Here you find calculated outward shift of the neighbours, defect formation energy and maximum shift of a host atom for 7 point defects in crystals that contain chlorine. The method is PET-OMAD-S, and the program is UPET 0.3.1.

```
crystal     crystal structure                                                defect  mean outward shift of neighbours (Å)  defect formation energy (eV)  max. shift of a host atom (Å)
Ca2SnPCl3              P4/mmm  Cl vacancy (next to 2 Ca and 2 Sn), cell of 27 atoms                                 -0.35                         3.071                          0.756
KCdCl3       cubic perovskite                          Cl vacancy, cell of 39 atoms                                  0.08                         2.000                          0.410
CuRh2N2Cl2                R3m     Cu-on-Rh antisite (site 2 of 2), cell of 28 atoms                                  0.07                         0.813                          0.117
Cs2HgGeCl6               Amm2  Cl vacancy (next to 1 Ge and 1 Hg), cell of 29 atoms                                 -0.04                         1.641                          0.281
LiAuAsCl                 Pmmn                          As vacancy, cell of 31 atoms                                  0.16                         0.948                          0.905
Cu4I3Cl                 P-43m                          Cl vacancy, cell of 31 atoms                                 -0.81                         2.261                          0.815
YZrCl2                      –             Y-on-Zr antisite, sheet, cell of 36 atoms                                  0.20                        -0.417                          0.201
```

Crystals with a higher defect formation energy tend to have a smaller outward shift of the neighbours. The trend is not strict. For the Cl vacancy in Ca2SnPCl3 the defect formation energy is 3.071 eV, for the Cl vacancy in Cu4I3Cl it is 2.261 eV. So the Cl vacancy in Ca2SnPCl3 has the higher defect formation energy. But the outward shift of the neighbours of the Cl vacancy in Ca2SnPCl3 (-0.35 Å) is larger than that of the Cl vacancy in Cu4I3Cl (-0.81 Å). Of all crystals in the table, the Cl vacancy in Ca2SnPCl3 has the highest defect formation energy (3.071 eV). The Y-on-Zr antisite in YZrCl2 has the lowest defect formation energy (-0.417 eV).

We treat neutral defects only. The energies assume exchange of atoms with the pure elements.